### Band gaps of crystals of space group P-6m2

Here are 9 crystals of space group P-6m2. We calculated their band gaps with G0W0@PBE, using VASP 6.6.1. The structures weren't relaxed with the same method. That was done beforehand with rev-vdW-DF2. Everything is calculated except the mean atomic mass. That one you read off the formula.

| crystal | mean atomic mass (u) | band gap (eV) |
|---|---|---|
| GeSiC2 | 31.18 | 1.97 |
| MoSeS | 68.99 | 1.12 |
| GeSnC2 | 53.84 | 1.43 |
| Ga2SeS | 62.62 | 2.05 |
| GaN | 41.87 | 2.23 |
| In2SeS | 85.17 | 1.14 |
| AlN | 20.49 | 2.82 |
| CrWSe4 | 91.95 | 0.94 |
| In2PCl | 74.02 | 1.11 |

Now compare the band gap with the mean atomic mass. A larger band gap mostly comes with a lower mean atomic mass. But look at Ga2SeS and GeSiC2. Ga2SeS has the larger band gap, 2.05 eV against 1.97 eV. Yet its mean atomic mass is higher: 62.62 u against 31.18 u.